For 13 crystals of space group R-3m that contain nitrogen, the density, minimum optical phonon frequency and maximum zone-centre phonon frequency without LO shift were calculated with PET-OMat-S. The calculations were done in UPET 0.3.1. The table shows the results.

| crystal | density (g/cm³) | min. optical phonon at Γ (cm⁻¹) | max. phonon at Γ, no LO shift (cm⁻¹) |
|---|---|---|---|
| Hf2PN | 11.363 | 110 | 464.93 |
| RuMoN2 | 9.508 | -319 | 487.06 |
| Zr4HfN5 | 8.458 | 86 | 510.60 |
| ZrTi4N5 | 5.789 | 117 | 570.58 |
| Sc2CN | 3.945 | 197 | 582.73 |
| YScN2 | 5.121 | 116 | 587.38 |
| Al5P2N3 | 3.552 | 121 | 600.91 |
| ScAl2InN4 | 5.416 | 111 | 695.15 |
| ScAl2GaN4 | 4.885 | 117 | 735.12 |
| CdGeN2 | 5.231 | -90 | 872.23 |
| ZrSi5N8 | 4.327 | 103 | 907.81 |
| CdCN2 | 4.611 | 178 | 2026.94 |
| KN3 | 1.582 | 124 | 2164.62 |

Most crystals with a higher minimum optical phonon frequency show a lower density. This does not have to hold for every pair. One exception can be seen when ZrTi4N5 is compared with ZrSi5N8. ZrTi4N5 has the higher minimum optical phonon frequency, 117 cm⁻¹ against 103 cm⁻¹. But its density is higher, 5.789 g/cm³ against 4.327 g/cm³. A similar minimum optical phonon frequency does not mean a similar density. Hf2PN and ScAl2InN4 show this with a minimum optical phonon frequency of 110 cm⁻¹ and 111 cm⁻¹, but a density of 11.363 g/cm³ and 5.416 g/cm³.

In the table, a negative frequency stands for an imaginary frequency. An imaginary frequency means that the structure is not stable in this form.